**Lattice parameter a and phonon-limited resistivity at 300 K of crystals of space group R3m that contain carbon**

All 14 crystals of space group R3m that contain carbon in the table were run with PBEsol in the unnamed plane-wave code, and the columns give lattice parameter a and phonon-limited resistivity at 300 K.

| crystal | a (Å) | resistivity from phonons at 300 K (μΩ cm) |
|---|---|---|
| Zr2CN | 3.529 | 21.46 |
| Hf2CN | 3.490 | 15.59 |
| V2AlC | 2.875 | 16.29 |
| ZrNbCN | 3.185 | 21.53 |
| TiNbCN | 3.061 | 17.67 |
| TaNbCN | 3.126 | 21.15 |
| Hf2InC | 3.281 | 12.29 |
| TaWC | 3.028 | 18.43 |
| Ta2AlC | 3.060 | 13.06 |
| Ti2CN | 3.265 | 16.75 |
| Nb2AlC | 3.084 | 16.10 |
| ZrTiC | 3.186 | 22.69 |
| Nb3CN | 3.097 | 38.50 |
| TaVWC2 | 3.018 | 33.36 |

There's no obvious connection between phonon-limited resistivity at 300 K and lattice parameter a in these numbers. For the 3 entries that contain aluminium, the mean phonon-limited resistivity at 300 K comes to 15.15 μΩ cm. The remaining crystals average 21.77 μΩ cm.